For 12 crystals that contain yttrium, the Poisson's ratio and longitudinal speed of sound were calculated with LDA in the unnamed code and are given below.

```
crystal               Poisson's ratio  longitudinal speed of sound (km/s)
YScV2O8 (I-4)                  0.3517                                 7.3
YNbSiGeS8 (I-4m2)              0.3227                                 6.2
YSc2In2N5 (Imm2)               0.2502                                 7.4
YNbSiGeO8 (I-4m2)              0.3141                                 8.2
YPdSn (half-Heusler)           0.3630                                 4.3
YSc2AlO6 (R3)                  0.3135                                 8.2
Y2Te2S (P-6m2)                 0.3628                                 4.0
Y2Te2Se (P-6m2)                0.3763                                 3.7
Y2ScInN4 (R-3m)                0.2530                                 7.3
YScO3 (R-3)                    0.3173                                 7.5
YScAl2O6 (R3)                  0.2939                                 8.4
YRh (CsCl type)                0.3701                                 4.6
```

The highest longitudinal speed of sound belongs to YScAl2O6 and the lowest longitudinal speed of sound to Y2Te2Se. Where the longitudinal speed of sound is higher, the Poisson's ratio is usually lower. YNbSiGeO8 has a higher longitudinal speed of sound than Y2ScInN4, 8.2 km/s against 7.3 km/s, but a higher Poisson's ratio, 0.3141 against 0.2530. This runs against the trend.